Surface energy, work function and mean nearest-neighbour distance of films that contain germanium

Ran 6 films that contain germanium in CP2K with PBE. The table lists the resulting surface energy, work function and mean nearest-neighbour distance.

```
crystal	crystal structure	film	surface energy (J/m²)	work function (eV)	mean nearest-neighbour distance (Å)
NiPdSiGe(110)	Pmm2	9.3 Å	0.7	4.51	2.43
WGe2(110)	I4/mmm	9.5 Å	1.6	4.46	2.59
TiSiGe(001)	C2/c	10.9 Å	1.7	4.06	2.57
TiGe2(001)	Fddd	10.9 Å	1.5	4.26	2.65
NiGe(001)	Pnma	8.8 Å	1.4	4.21	2.37
RuGe(001)	P2_13	4.8 Å	1.2	4.78	2.43
```

TiSiGe(001) has the highest surface energy in the table, 1.7 J/m². NiPdSiGe(110) has the lowest, 0.7 J/m². Where the work function is larger, the surface energy is mostly lower. One case that does not fit: WGe2(110) against NiGe(001). The work function of WGe2(110) is larger (4.46 eV against 4.21 eV). Its surface energy is higher (1.6 J/m² against 1.4 J/m²).